**Crystals of space group Pm-3m that contain selenium: linear thermal expansion coefficient at 300 K and density**

Below are linear thermal expansion coefficient at 300 K and density for 8 crystals of space group Pm-3m that contain selenium, as obtained from calculations with PET-OMAD-S in UPET.

| crystal | linear thermal expansion at 300 K (×10⁻⁶/K) | density (g/cm³) |
|---|---|---|
| La3YSe4 | 16.30 | 6.5 |
| La4SeS3 | 15.53 | 6.0 |
| La4P3Se | 18.70 | 5.6 |
| Y4SeS3 | 9.84 | 5.2 |
| Ba4Se3S | 14.87 | 4.9 |
| Sc4SeS3 | 11.05 | 4.2 |
| SrCa3Se4 | 16.09 | 4.1 |
| Na8SeS3 | 29.20 | 2.1 |

Of all entries, La3YSe4 shows the highest density (6.5 g/cm³) and Na8SeS3 the lowest (2.1 g/cm³). Sorting the entries by linear thermal expansion coefficient at 300 K does not produce any clear trend in density. With almost equal linear thermal expansion coefficient at 300 K values, 16.30 ×10⁻⁶/K for La3YSe4 and 16.09 ×10⁻⁶/K for SrCa3Se4, the two differ clearly in density: 6.5 g/cm³ against 4.1 g/cm³.